Table of surface energy and mean nearest-neighbour distance for films with (001) faces

This table gives surface energy and mean nearest-neighbour distance for 13 films with (001) faces. The values are not measured. They were calculated with PET-OMat-S, using UPET 0.3.1.

| crystal | crystal structure | film | surface energy (J/m²) | mean nearest-neighbour distance (Å) |
|---|---|---|---|---|
| Hf2TiCN2(001) | I4/mmm | 20.6 Å | 0.7 | 2.2020 |
| HfTa2C3(001) | Immm | 19.2 Å | 3.3 | 2.2259 |
| Zr3CN2(001) | Immm | 4.9 Å | 2.3 | 2.2454 |
| NiPdSi2(001) | P2_1 | 9.3 Å | 0.6 | 2.3918 |
| CoPd(001) | Fd-3m | 3.8 Å | 1.7 | 2.4380 |
| Fe(001) | fcc | 6.8 Å | 2.5 | 2.4446 |
| Co(001) | fcc | 19.3 Å | 2.6 | 2.4732 |
| YNi(001) | Pnma | 5.4 Å | 1.1 | 2.5274 |
| LaMnSi2(001) | Cmcm | 4.0 Å | 1.3 | 2.5522 |
| Ge5Pb(001) | C2/m | 9.8 Å | 0.8 | 2.5706 |
| MnAlGe(001) | P4/nmm | 5.8 Å | 1.1 | 2.6199 |
| Mo(001) | bcc | 9.5 Å | 3.1 | 2.6378 |
| PbS(001) | rock salt | 5.9 Å | 0.1 | 2.6873 |

The surface energy does not follow the mean nearest-neighbour distance in any clear way for these crystals.